The lattice parameter a and band gap of 6 crystals of space group P4/nmm that contain tellurium are given below. These values come from calculations with PBEsol in Quantum ESPRESSO.

| crystal | a (Å) | band gap (eV) |
|---|---|---|
| HfGeTe | 3.84 | 0.0 |
| BaCuTeF | 4.37 | 0.8 |
| BaAgTeF | 4.50 | 1.5 |
| Cd2TeSe | 4.12 | 0.0 |
| LaTeF | 4.25 | 0.4 |
| BaAuTeF | 4.54 | 0.6 |

- A group series is BaCuTeF 0.8 eV, BaAgTeF 1.5 eV, BaAuTeF 0.6 eV. Here one element moves down its group. The band gap, however, follows no steady trend.
- There is a general trend between the lattice parameter a and the band gap. It is not strict, but a larger lattice parameter a mostly means a larger band gap.
- BaAuTeF and BaCuTeF run against this tendency. Although BaAuTeF has the larger lattice parameter a (4.54 Å, compared with 4.37 Å for BaCuTeF), its band gap of 0.6 eV is smaller than the 0.8 eV of BaCuTeF.
- Some crystals here contain barium, namely 3 of them. Their band gap averages 1.0 eV. The rest average 0.1 eV.